Below are the volumes per atom of 9 crystals that contain calcium. They were calculated, not measured. The method was PBEsol, and the program was VASP. Unlike the other columns, the mean atomic mass is fixed by the formula.

| crystal | structure | mean atomic mass (u) | volume per atom (Å³) |
|---|---|---|---|
| SrCaBi | I4/mmm | 112 | 34.9 |
| CaCdAsI | P-6m2 | 89 | 33.5 |
| Na2CaSe2 | Ibam | 49 | 29.6 |
| Ca2CdN2 | I4/mmm | 44 | 16.9 |
| Ba2Ca2HgPd3O8 | P4/mmm | 63 | 15.7 |
| CaLa2FeO6 | R-3 | 47 | 12.6 |
| Ca2HfGeO6 | P4/mmm | 43 | 12.1 |
| Ca2FeSnO6 | P4/mmm | 35 | 11.8 |
| CaHfAl2O6 | Pmma | 37 | 9.8 |

The table shows a tendency. A larger volume per atom usually comes with a higher mean atomic mass. Na2CaSe2 and Ba2Ca2HgPd3O8 go against this tendency. Na2CaSe2 has the larger volume per atom, 29.6 Å³ against 15.7 Å³. Yet its mean atomic mass is lower, 49 u against 63 u.

These calculations do not show whether every crystal here can be made. Some of them exist only on paper.